Below are 13 crystals that contain scandium with their onset of strong absorption and reflectance at 589 nm. All values are calculated, with PBEsol in VASP.

| crystal | structure | onset of absorption above 10 per μm (eV) | reflectance at 589 nm (%) |
|---|---|---|---|
| ScAg2AsS4 | P2/m | 1.3 | 50.59 |
| ScCuS2 | P-4m2 | 2.0 | 41.45 |
| ScCuS2 | I-42d | 1.9 | 38.23 |
| Sc2CuAgS4 | I-4 | 2.0 | 35.92 |
| ScAgS2 | I-42d | 2.4 | 29.60 |
| ScInAg2S4 | P2/m | 2.4 | 29.48 |
| ScTaSn2O6 | Fm-3m | 3.0 | 27.67 |
| ScN | zinc blende | 2.6 | 25.48 |
| ScB3N4 | P-43m | 3.6 | 21.25 |
| YScC3N6 | Cm | 3.1 | 21.08 |
| Sc2TaNbO8 | P2 | 4.0 | 18.07 |
| LaScAl2O6 | P-3m1 | 4.2 | 13.33 |
| Sc2Ge2O7 | C2/m | 4.8 | 11.71 |

The reflectance at 589 nm ranges from 11.71 % for Sc2Ge2O7 to 50.59 % for ScAg2AsS4. Crystals with a higher reflectance at 589 nm mostly have a lower onset of strong absorption. One deviation concerns ScCuS2 (P-4m2) and ScCuS2 (I-42d): with 41.45 % against 38.23 %, ScCuS2 (P-4m2) has the higher reflectance at 589 nm, yet its onset of strong absorption, 2.0 eV, is higher than the 1.9 eV of ScCuS2 (I-42d). The 6 crystals that contain sulfur have a mean reflectance at 589 nm of 37.55 %, the others one of 19.80 %.

Calculations of this kind do not show whether all of these crystals can be made, and some of them exist only on paper.